The table below gives the effective electron mass, volume per atom, band gap and density of 13 crystals that contain zinc, as calculated with r2SCAN in VASP. It cannot be concluded from these calculations that all of the crystals can be made. Some of them have so far existed only on paper.

```
crystal         structure  electron mass (mₑ)  volume per atom (Å³)  band gap (eV)  density (g/cm³)
MgZnIn4O8           F-43m                 0.2                 12.79          2.206             6.28
Zn4HgTe5              I-4                 0.1                 29.78          1.263             6.13
ZnO           zinc blende                 0.2                 11.87          1.117             5.69
Zn5Te4Se             Imm2                 0.1                 27.32          1.578             5.57
TiZnCu2Se4          I-42m                 1.2                 21.98          0.604             5.25
ZnAl2SnN4              Pm                 0.2                 11.93          1.239             5.12
Mg3Zn2Cd4Se9           Cm                 0.1                 26.50          1.690             4.75
ZnAgPO4               I-4                 0.4                 13.54          2.126             4.70
MgZnSiGeO6             Cc                 0.4                 10.97          3.808             4.33
Zn2SiSnP4             I-4                 0.4                 20.66          1.486             4.03
RbZn2BO3F2            R32                 0.5                 16.06          4.013             3.60
RbZn2BBr2O3           R32                 0.4                 23.51          4.288             3.41
MgZnC2N4       I2_12_12_1                 0.8                 13.41          4.150             2.63
```

A tendency can be seen for the density to be lower where the band gap is larger. This does not hold for MgZnIn4O8 and ZnAl2SnN4. The band gap of MgZnIn4O8 is larger (2.206 eV against 1.239 eV), but its density is higher, at 6.28 g/cm³ against 5.12 g/cm³. Another case of this kind is given by Zn4HgTe5 and TiZnCu2Se4. The band gap of Zn4HgTe5 is larger, at 1.263 eV against 0.604 eV, but the density of Zn4HgTe5 is higher, with 6.13 g/cm³ compared with 5.25 g/cm³ for TiZnCu2Se4. The density is highest for MgZnIn4O8 (6.28 g/cm³) and lowest for MgZnC2N4 (2.63 g/cm³).